# Density, extinction coefficient at 193 nm, median optical transition energy and refractive index at 193 nm of crystals that contain zinc

The table holds density, extinction coefficient at 193 nm, median optical transition energy and refractive index at 193 nm for 10 crystals that contain zinc. The values come from HSE06 calculations run in VASP.

| crystal | density (g/cm³) | extinction coefficient at 193 nm | median optical transition energy (eV) | refractive index at 193 nm |
|---|---|---|---|---|
| Mg2ZnAs2 (P3m1) | 4.368 | 2.723 | 4.444 | 1.4 |
| Mg5ZnO6 (P-6m2) | 3.540 | 0.202 | 12.469 | 1.8 |
| Zn2SiO4 (I-42d) | 4.614 | 0.172 | 13.346 | 1.9 |
| Zn4SiGeO8 (I-4) | 4.901 | 0.217 | 12.773 | 1.9 |
| Zn2GeO4 (I-42d) | 5.181 | 0.243 | 12.191 | 1.9 |
| ZnSnP2 (I-42d) | 4.490 | 2.757 | 5.038 | 2.0 |
| Mg4ZnHgO6 (P-3m1) | 6.253 | 0.393 | 10.551 | 2.0 |
| Mg4ZnSnO6 (P-3m1) | 5.046 | 0.574 | 4.924 | 2.0 |
| ZnSiN2 (Pna2_1) | 4.893 | 0.207 | 10.653 | 2.7 |
| Mg3ZnSe2S2 (Pm) | 3.167 | 1.300 | 7.595 | 2.9 |

The highest density in the table belongs to Mg4ZnHgO6 (6.253 g/cm³), the lowest to Mg3ZnSe2S2 (3.167 g/cm³). Here extinction coefficient at 193 nm and density vary without a clear connection.